Crystals that contain silver: formation energy and volume per atom

For this exercise, 10 crystals that contain silver were calculated with PBEsol in VASP 6.6.1, and the table gives their formation energy and volume per atom.

| crystal | structure | formation energy (eV/atom) | volume per atom (Å³) |
|---|---|---|---|
| Zr4Ti4CuAg3 | I4mm | −0.07 | 18.08 |
| Al3Cu2Ag2 | I4mm | −0.12 | 14.44 |
| CuAgAu4Sn6 | P3m1 | −0.16 | 21.76 |
| Al4CoNiAg2 | I4mm | −0.27 | 13.64 |
| Ti6AgIr | Pm-3 | −0.30 | 15.68 |
| SrAg3AuSb2 | R3m | −0.31 | 22.42 |
| Cr3Ag2TeS6 | P-62m | −0.51 | 16.58 |
| Cs2GaAgCl6 | P4/mmm | −1.37 | 26.53 |
| AgBO2 | P2_1/c | −1.48 | 11.32 |
| VTlAgF6 | F-43m | −2.19 | 16.89 |

Of the crystals in the table, Zr4Ti4CuAg3 has the highest formation energy, −0.07 eV/atom, and VTlAgF6 the lowest, −2.19 eV/atom. The volume per atom does not follow the formation energy in any clear way for these crystals. Of the crystals in the table, 3 contain copper. Their mean formation energy is −0.12 eV/atom, compared with −0.92 eV/atom for all the others.